## Elastic constant C12 and density in a set of crystals of space group P3m1

This section reports calculated values of the elastic constant C12 and density for 18 crystals of space group P3m1. All calculations were carried out in UPET at the PET-OMat-S level.

| crystal | C12 (GPa) | density (g/cm³) |
|---|---|---|
| ZrNb4CrN6 | 206.9 | 7.6 |
| Ta2W3MoN6 | 193.8 | 12.3 |
| NiAgIr2 | 171.3 | 15.8 |
| AgRhIr2 | 148.5 | 16.4 |
| TiV2MoN4 | 144.5 | 6.8 |
| TiNb3Co8 | 129.9 | 8.8 |
| FePdPt | 121.8 | 13.7 |
| Co5Ag6Ir | 119.0 | 10.7 |
| AlCuIr | 116.0 | 11.3 |
| VSi5C6 | 108.2 | 3.4 |
| WSnC2 | 99.0 | 9.2 |
| In2Cu2Au | 78.4 | 9.9 |
| MnCrGeP | 71.1 | 6.7 |
| TiAlInP3 | 50.0 | 3.4 |
| InAuTe2 | 41.8 | 6.8 |
| Zn6TeS5 | 39.4 | 4.4 |
| Ga5InAs6 | 33.3 | 5.1 |
| Si5Ge5Sn2 | 31.8 | 4.2 |

The 3 crystals that contain silver have a mean density of 14.3 g/cm³, compared with 7.6 g/cm³ for the remaining ones. The elastic constant C12 and the density show a broad tendency to go together. Crystals with a higher elastic constant C12 mostly also have a higher density. Against this tendency, ZrNb4CrN6 has a higher elastic constant C12 than FePdPt (206.9 GPa and 121.8 GPa) but a lower density (7.6 g/cm³ and 13.7 g/cm³).